# Crystals that contain scandium: minimum direct gap and mean nearest-neighbour distance

The following table contains calculated values of minimum direct gap and mean nearest-neighbour distance for 10 crystals that contain scandium. The calculations were carried out in GPAW with LDA.

| crystal | structure | minimum direct gap (eV) | mean nearest-neighbour distance (Å) |
|---|---|---|---|
| ScGaO3 | R32 | 4.02 | 1.99 |
| ScB3N4 | P-43m | 3.53 | 1.67 |
| La2LuScO6 | P-6m2 | 3.36 | 2.14 |
| ScAlN2 | P3m1 | 3.28 | 1.92 |
| LaYSc2O6 | P-3m1 | 3.20 | 2.08 |
| LuScAl2O6 | I-42m | 2.97 | 1.91 |
| ScGaN2 | P-4m2 | 2.92 | 2.00 |
| LiScBr4 | Cmmm | 1.92 | 2.59 |
| YScInN3 | Imm2 | 1.43 | 2.26 |
| ScInSe3 | P6_3/mmc | 0.15 | 2.62 |

In general, the minimum direct gap tends to be smaller where the mean nearest-neighbour distance is larger. This is a tendency, not a strict rule. The trend does not hold everywhere. Compared with LuScAl2O6, La2LuScO6 has a larger mean nearest-neighbour distance (2.14 Å against 1.91 Å), but its minimum direct gap is larger (3.36 eV against 2.97 eV).